Calculated band gap, surface energy, electron affinity and ionisation energy for films with (11-20) faces

I calculated the band gap, surface energy, electron affinity and ionisation energy of 8 films with (11-20) faces with PBEsol in VASP, and the table below lists the results.

```json
[
  {"crystal": "AsP(11-20)", "crystal structure": "R3m", "film": "9.1 Å", "band gap (eV)": 0.2, "surface energy (J/m²)": 0.6, "electron affinity (eV)": 4.82, "ionisation energy (eV)": 4.97},
  {"crystal": "ScAlInN3(11-20)", "crystal structure": "P3m1", "film": "6.2 Å", "band gap (eV)": 0.3, "surface energy (J/m²)": 2.1, "electron affinity (eV)": 4.17, "ionisation energy (eV)": 4.49},
  {"crystal": "GaIn2AsP2(11-20)", "crystal structure": "P3m1", "film": "6.2 Å", "band gap (eV)": 0.5, "surface energy (J/m²)": 0.7, "electron affinity (eV)": 4.72, "ionisation energy (eV)": 5.17},
  {"crystal": "Pb5Se2S3(11-20)", "crystal structure": "R-3m", "film": "8.5 Å", "band gap (eV)": 1.2, "surface energy (J/m²)": 0.4, "electron affinity (eV)": 3.50, "ionisation energy (eV)": 4.65},
  {"crystal": "AlAuTe2(11-20)", "crystal structure": "R3m", "film": "8.9 Å", "band gap (eV)": 1.3, "surface energy (J/m²)": 0.1, "electron affinity (eV)": 3.96, "ionisation energy (eV)": 5.30},
  {"crystal": "Al3In2AsP4(11-20)", "crystal structure": "R3m", "film": "4.0 Å", "band gap (eV)": 2.0, "surface energy (J/m²)": 0.7, "electron affinity (eV)": 3.77, "ionisation energy (eV)": 5.72},
  {"crystal": "ScInO3(11-20)", "crystal structure": "R3c", "film": "10.8 Å", "band gap (eV)": 2.1, "surface energy (J/m²)": 1.4, "electron affinity (eV)": 4.54, "ionisation energy (eV)": 6.64},
  {"crystal": "Zn3HgS4(11-20)", "crystal structure": "P3m1", "film": "3.9 Å", "band gap (eV)": 2.5, "surface energy (J/m²)": 0.3, "electron affinity (eV)": 3.65, "ionisation energy (eV)": 6.17}
]
```

The band gap ranges from 0.2 eV for AsP(11-20) to 2.5 eV for Zn3HgS4(11-20). Crystals with a larger band gap mostly have a higher ionisation energy as well, though not without exceptions. ScAlInN3(11-20) does not fit this: its band gap is larger than that of AsP(11-20) (0.3 eV against 0.2 eV), yet its ionisation energy is lower (4.49 eV against 4.97 eV).